### Values of lattice parameter a and density in crystals of space group P6_3/mmc that contain selenium

This entry gives the calculated lattice parameter a and density for 6 crystals of space group P6_3/mmc that contain selenium, obtained with r2SCAN+D3(BJ) in GPAW.

```
crystal   a (Å)  density (g/cm³)
TiSe2    3.4810             5.17
InSe     4.0112             5.47
CdSe     4.5744             5.90
NbSe2    3.4558             6.26
MoSe2    3.3011             6.89
WSe2     3.2974             9.24
```

A larger lattice parameter a generally goes along with a lower density in this table, although the trend is not strict. Compared with TiSe2, CdSe has a larger lattice parameter a (4.5744 Å against 3.4810 Å) and still a density that is higher (5.90 g/cm³ against 5.17 g/cm³).

Of all entries, CdSe has the largest lattice parameter a (4.5744 Å) and WSe2 the smallest lattice parameter a (3.2974 Å). A similar lattice parameter a does not mean a similar density: MoSe2 has 3.3011 Å and 6.89 g/cm³, WSe2 has 3.2974 Å and 9.24 g/cm³.